# Volume per atom and elastic constant C44 of crystals that contain tellurium

Here 6 crystals that contain tellurium appear with their volume per atom and elastic constant C44, each computed with MACE-MPA-0 using MACE. Calculations of this kind do not show whether all of these crystals can be made, and some of them exist only on paper.

```
crystal,volume per atom (Å³),C44 (GPa)
SrZrTeO2 (P4/mmm),21.499,12
FeNi2Te4 (spinel),21.491,36
Hg6TeSe2S3 (P3m1),30.049,12
TiRuTe (half-Heusler),19.526,52
MgBe3Te2S2 (R3m),21.114,27
ZnTe (zinc blende),29.864,29
```

Crystals with a higher elastic constant C44 mostly have a smaller volume per atom. FeNi2Te4 and MgBe3Te2S2 go against this tendency: FeNi2Te4 has the higher elastic constant C44 (36 GPa against 27 GPa), yet its volume per atom is larger (21.491 Å³ against 21.114 Å³). Of all entries, Hg6TeSe2S3 reaches the largest volume per atom (30.049 Å³), while TiRuTe stays at the smallest (19.526 Å³).